Using PBE as implemented in the unnamed plane-wave code, we computed the maximum zone-centre phonon frequency without LO shift and net spin moment per atom of 10 crystals that contain manganese. The table below summarizes these values.

```
crystal,structure,"max. phonon at Γ, no LO shift (cm⁻¹)",net moment per atom (μB)
MnPt,CsCl type,191.22,2.242
Mn2ZnPd,P4/mmm,219.05,1.936
MnRh2Ge,Heusler,235.26,1.184
MnNi,CsCl type,242.19,2.178
Mn3Ga2InNi6,P-3m1,253.80,1.022
Mn3Co2Ni,P4/mmm,300.22,2.142
Ti2MnFe,P4/mmm,340.89,0.138
CaMnO2,I4_1/amd,463.07,0.000
Mn2AlO4,I4_1/amd,675.12,0.001
MnB2,P6/mmm,871.46,0.598
```

The maximum zone-centre phonon frequency without LO shift and the net spin moment per atom largely run against each other, so a higher maximum zone-centre phonon frequency without LO shift mostly comes with a smaller net spin moment per atom. Compare MnNi with Mn2ZnPd. The maximum zone-centre phonon frequency without LO shift is higher for MnNi (242.19 cm⁻¹ against 219.05 cm⁻¹), but the net spin moment per atom of MnNi is larger (2.178 μB against 1.936 μB).